Calculated ionisation energy and electron affinity for single layers

All values of ionisation energy and electron affinity in this table come from HSE03 calculations performed with VASP on 10 single layers. Structural relaxation had been carried out separately with PBE, prior to the calculations reported here.

| crystal | ionisation energy (eV) | electron affinity (eV) |
|---|---|---|
| TlH | 4.139 | 3.9 |
| GeTe | 4.353 | 3.3 |
| In2TeSe | 5.541 | 3.7 |
| AlCuI4 | 5.587 | 4.2 |
| Sc2TeSe2 | 5.892 | 4.6 |
| ZrHf3Se8 | 6.016 | 4.9 |
| Hf2Se3S | 6.138 | 5.0 |
| GaInSeS | 6.391 | 4.4 |
| ZrSnSe3S | 6.430 | 6.3 |
| ZrSn2S6 | 7.171 | 5.6 |

- In most cases, a higher ionisation energy goes together with a larger electron affinity.
- Compared with ZrHf3Se8, GaInSeS has a higher ionisation energy (6.391 eV vs. 6.016 eV) and still a smaller electron affinity (4.4 eV vs. 4.9 eV), contrary to the trend.
- The 3 crystals that contain zirconium have a mean electron affinity of 5.6 eV, compared with 4.2 eV for the rest.